The table lists the heat capacity at 300 K, entropy at 298 K and mean nearest-neighbour distance of 14 crystals of two elements, calculated with PBEsol in VASP 6.6.1.

| crystal | isobaric heat capacity at 300 K (J/(K·mol of atoms)) | entropy at 298 K (J/(K·mol of atoms)) | mean nearest-neighbour distance (Å) |
|---|---|---|---|
| LaSn3 (Cu3Au type) | 25.7 | 48 | 3.35 |
| KBr (rock salt) | 25.9 | 48 | 3.28 |
| Mg2Cd (Cmcm) | 24.9 | 37 | 3.03 |
| Mg3Bi2 (P-3m1) | 24.6 | 42 | 2.96 |
| ScTi (Pmma) | 24.5 | 32 | 2.89 |
| NbW2 (I4/mmm) | 23.8 | 31 | 2.75 |
| NiW3 (Cu3Au type) | 24.6 | 36 | 2.73 |
| Al4Cu (I4/mmm) | 23.8 | 28 | 2.68 |
| Al3Pt (P-6m2) | 23.8 | 30 | 2.65 |
| GaMo3 (Pm-3n) | 23.6 | 28 | 2.53 |
| NiAs (NiAs type) | 24.4 | 33 | 2.42 |
| AlP (wurtzite) | 20.7 | 21 | 2.37 |
| Si7C (P-4m2) | 19.4 | 18 | 2.21 |
| BP (wurtzite) | 14.7 | 10 | 1.95 |

The mean nearest-neighbour distance is largest for LaSn3, at 3.35 Å, and smallest for BP, at 1.95 Å. Compared pair by pair, the crystal whose heat capacity at 300 K is higher usually has the larger mean nearest-neighbour distance too. NiAs and NbW2 go against this tendency. NiAs has the higher heat capacity at 300 K (24.4 J/(K·mol of atoms) against 23.8 J/(K·mol of atoms)), yet its mean nearest-neighbour distance is smaller: 2.42 Å against 2.75 Å.